Here the outward shift of the neighbours, maximum shift of a host atom, defect formation energy and density of states near the Fermi level of 11 point defects in crystals that contain tungsten are shown. Each value was calculated in GPAW, with PBEsol as the method.

| crystal | crystal structure | defect | mean outward shift of neighbours (Å) | max. shift of a host atom (Å) | defect formation energy (eV) | DOS within 0.4 eV of the Fermi level (states/eV per atom) |
|---|---|---|---|---|---|---|
| ReW3 | Pm-3n | Re vacancy, cell of 31 atoms | -0.045 | 0.0 | 3.97 | 0.7 |
| W2B | I4/mcm | W vacancy, cell of 23 atoms | -0.044 | 0.1 | 2.85 | 0.5 |
| TaWMo | I4mm | Ta vacancy, cell of 26 atoms | -0.024 | 0.0 | 5.11 | 0.6 |
| WMo7 | Im-3m | Mo vacancy (next to 8 Mo), cell of 31 atoms | -0.015 | 0.0 | 3.00 | 0.7 |
| Al5CuWMo | P4/mmm | W-on-Al antisite (next to 8 Al and 4 W), cell of 32 atoms | -0.002 | 0.0 | 1.51 | 0.3 |
| NbWC2 | P-6m2 | W vacancy, cell of 31 atoms | -0.001 | 0.1 | 3.02 | 0.3 |
| WMoSi3Ge | P4mm | W-on-Ge antisite, cell of 24 atoms | 0.001 | 0.0 | 2.86 | 0.3 |
| WMoB4 | P-3m1 | B vacancy (site 3 of 4), cell of 47 atoms | 0.006 | 0.1 | 2.83 | 0.3 |
| Ta3WC2 | P3m1 | C vacancy (next to 6 Ta), cell of 23 atoms | 0.019 | 0.0 | 3.12 | 0.5 |
| Ta2W2Si5Ge3 | Pm | Ge-on-Si antisite (site 4 of 5), cell of 24 atoms | 0.020 | 0.0 | 0.45 | 0.3 |
| W2Si3Ge | Amm2 | Si-on-W antisite (next to 2 Ge and 8 Si), cell of 36 atoms | 0.031 | 0.1 | 4.38 | 0.2 |

Of all crystals in the table, the Si-on-W antisite in W2Si3Ge has the largest outward shift of the neighbours, 0.031 Å, while the Re vacancy in ReW3 has the smallest outward shift of the neighbours, -0.045 Å. When the crystals are compared in pairs, the one with the higher density of states near the Fermi level usually has the smaller outward shift of the neighbours.

Not all crystals follow the trend, as the C vacancy in Ta3WC2 and the W-on-Al antisite in Al5CuWMo show. The density of states near the Fermi level is higher for the C vacancy in Ta3WC2 (0.5 states/eV per atom versus 0.3 states/eV per atom), but the outward shift of the neighbours of the C vacancy in Ta3WC2, 0.019 Å, is larger than that of the W-on-Al antisite in Al5CuWMo, -0.002 Å. A mean outward shift of the neighbours of 0.017 Å is found for the 3 crystals that contain germanium, and one of -0.013 Å for all the others.

The defect energies are given for neutral defects, with atoms exchanged with the pure elements.